### Crystals of space group Pmma that contain oxygen: formation energy and volume per atom

The values below are calculated, not measured. They give the formation energy and volume per atom of 8 crystals of space group Pmma that contain oxygen, from SevenNet-l3i5 runs in SevenNet.

| crystal | formation energy (eV/atom) | volume per atom (Å³) |
|---|---|---|
| Sr6GeSnO2 | −1.47 | 27.08 |
| CaPbO2 | −1.90 | 16.65 |
| Sr2SiGeO6 | −2.44 | 10.77 |
| LaTiNO2 | −2.69 | 12.53 |
| LaHfNO2 | −2.75 | 14.32 |
| TiSiO4 | −2.89 | 20.86 |
| HfSiO4 | −3.02 | 23.07 |
| Sr2ZrHfO6 | −3.32 | 14.15 |

The volume per atom is largest for Sr6GeSnO2 (27.08 Å³) and smallest for Sr2SiGeO6 (10.77 Å³). Knowing the volume per atom of a crystal here does not tell us much about its formation energy. Some of these crystals exist only on paper. Calculations like these do not show which ones can be made.